For 9 crystals that contain sulfur, the table gives mean nearest-neighbour distance and density. The values come from PET-OMat-S calculations run in UPET. Mean atomic masses come straight from the formulas, not from the calculations.

| crystal | structure | mean nearest-neighbour distance (Å) | density (g/cm³) | mean atomic mass (u) |
|---|---|---|---|---|
| InS | Pnma | 2.6027 | 5.025 | 73.44 |
| HfSnS4 | I-4m2 | 2.5450 | 4.513 | 70.91 |
| Ta2NbVS8 | Pmmm | 2.4103 | 5.258 | 63.52 |
| Cs2AlGaS4 | C2 | 2.6428 | 3.107 | 61.35 |
| Ga2S3 | I4_1md | 2.2710 | 3.085 | 47.13 |
| VS | WC type | 2.3869 | 5.175 | 41.50 |
| SiS2 | I-42d | 2.1519 | 2.194 | 30.74 |
| MgS | R3m | 2.4647 | 2.027 | 28.18 |
| NaS | zinc blende | 2.7574 | 1.416 | 27.52 |

Mean nearest-neighbour distance ranges from 2.1519 Å for SiS2 up to 2.7574 Å for NaS. Across these crystals, knowing the mean nearest-neighbour distance says little about the density.